Calculated band gap and volume per atom of crystals of space group Cm that contain nitrogen

For 7 crystals of space group Cm that contain nitrogen, the table gives the band gap and volume per atom as calculated with PBE+D3(BJ) in GPAW.

| crystal | band gap (eV) | volume per atom (Å³) |
|---|---|---|
| InB5PN5 | 0.00 | 12.391 |
| AlB5PN5 | 0.00 | 11.807 |
| NbWN2Cl2 | 0.00 | 15.025 |
| Ta2PdBr3N3 | 0.55 | 18.285 |
| AsPI4N2 | 1.19 | 34.074 |
| VInN2Cl2 | 1.37 | 18.743 |
| AsPBr4N2 | 2.04 | 28.296 |

On the whole, a larger band gap goes with a larger volume per atom. VInN2Cl2 and AsPI4N2 depart from this pattern. The band gap is larger for VInN2Cl2 (1.37 eV) than for AsPI4N2 (1.19 eV), yet the volume per atom of VInN2Cl2, at 18.743 Å³, is smaller than the 34.074 Å³ found for AsPI4N2.